# Computed distance to the site's neighbours and change in volume per atom for bromine-doped crystals

We consider 7 bromine-doped crystals. Their distance to the site's neighbours and change in volume per atom were calculated at the PBEsol level with the unnamed plane-wave code and are listed in the table.

```
crystal      crystal structure                      defect  mean distance to neighbours (Å)  change in volume (%)
LiNbO3                     R3c  Br-doped, cell of 40 atoms                             2.52                 5.451
Ag2HgGeTe3S                 Cm  Br-doped, cell of 32 atoms                             2.70                 2.834
Zn5CdTe3Se3               P3m1  Br-doped, cell of 36 atoms                             2.73                 2.092
MgS                     P6_3mc  Br-doped, cell of 48 atoms                             2.73                 1.668
InCuTe2                  I-42d  Br-doped, cell of 32 atoms                             2.75                 0.489
Mg2Hg2TeSe3                R3m  Br-doped, cell of 32 atoms                             2.91                 1.692
Pb4TeS3                   Amm2  Br-doped, cell of 32 atoms                             3.16                -0.576
```

The change in volume per atom ranges from -0.576 % for Br-doped Pb4TeS3 to 5.451 % for Br-doped LiNbO3. Crystals with a larger distance to the site's neighbours tend to have a smaller change in volume per atom, although the trend is not strict. Compared with Br-doped MgS, Br-doped Mg2Hg2TeSe3 has a larger distance to the site's neighbours (2.91 Å versus 2.73 Å) but a change in volume per atom that is larger (1.692 % versus 1.668 %), contrary to the general tendency.